### How crystals that contain nickel compare: net spin moment per atom, density of states near the Fermi level and Fermi velocity

We calculated the net spin moment per atom, density of states near the Fermi level and Fermi velocity of 9 crystals that contain nickel. The method was vdW-DF-cx, and the program was SIESTA 5.4.2. The results fill the table below. Before these calculations, the structures had been relaxed with PBE. The mean atomic mass is bookkeeping. It follows from the formula of each crystal.

```
crystal    structure  net moment per atom (μB)  mean atomic mass (u)  DOS within 0.2 eV of the Fermi level (states/eV per atom)  mean Fermi velocity (×10⁵ m/s)
NiO        rock salt                       0.7                  37.3                                                       0.82                           3.196
TiAlCoNi        P4mm                       0.0                  48.1                                                       0.96                           2.590
FeNi         WC type                       1.6                  57.3                                                       0.88                           3.351
MnNi3     Cu3Au type                       1.1                  57.8                                                       1.15                           2.194
FeNi3     Cu3Au type                       1.2                  58.0                                                       0.75                           3.248
Ni2Pd          P-3m1                       0.5                  74.6                                                       1.77                           2.406
NiPd            Pmmn                       0.5                  82.6                                                       1.68                           2.150
CoNiPt          Imm2                       0.9                 104.2                                                       1.00                           3.105
NiPt         WC type                       0.5                 126.9                                                       1.83                           2.415
```

At the top for Fermi velocity stands FeNi, with 3.351 ×10⁵ m/s. At the bottom stands NiPd, with 2.150 ×10⁵ m/s. Sort the crystals by density of states near the Fermi level, and the Fermi velocity mostly falls as you go. The tendency does not hold for NiPt and MnNi3. With 1.83 states/eV per atom against 1.15 states/eV per atom, NiPt has the higher density of states near the Fermi level, but with 2.415 ×10⁵ m/s against 2.194 ×10⁵ m/s, its Fermi velocity is higher.